## Minimum direct gaps across crystals that contain lead

The table below lists the minimum direct gaps of 10 crystals that contain lead, calculated with HSE06@PBE in GPAW. The structures were not relaxed with the method used for these calculations. They come from an earlier relaxation with PBE. Mean atomic masses were not computed in this study but derived from the formulas.

| crystal | mean atomic mass (u) | minimum direct gap (eV) |
|---|---|---|
| Pb2SeS (Pmmn) | 131.36 | 0.827 |
| Pb2TeSe (R-3m) | 155.24 | 0.960 |
| Rb2SnPbI6 (P4/mmm) | 125.82 | 1.296 |
| MgPbTeSe (R3m) | 109.52 | 1.377 |
| Ge3Pb2C5 (C2) | 69.23 | 1.719 |
| PtPbBr6 (R-3m) | 110.21 | 2.074 |
| TaPb2BiO6 (I4/m) | 90.03 | 2.954 |
| Cs2BaPbCl6 (P4/mmm) | 82.30 | 3.583 |
| CsPbF3 (cubic perovskite) | 79.42 | 3.978 |
| Pb2B2O5 (P-1) | 57.34 | 3.992 |

Pb2B2O5 has the largest minimum direct gap in the set, at 3.992 eV, while the smallest minimum direct gap belongs to Pb2SeS, at 0.827 eV. Crystals with a higher mean atomic mass tend to have a smaller minimum direct gap, though not without exceptions. The trend has exceptions. TaPb2BiO6 has a higher mean atomic mass than Ge3Pb2C5 (90.03 u against 69.23 u), yet its minimum direct gap, 2.954 eV, is larger than that of Ge3Pb2C5, 1.719 eV. The 3 crystals that contain selenium have a mean minimum direct gap of 1.055 eV, compared with 2.799 eV for the rest.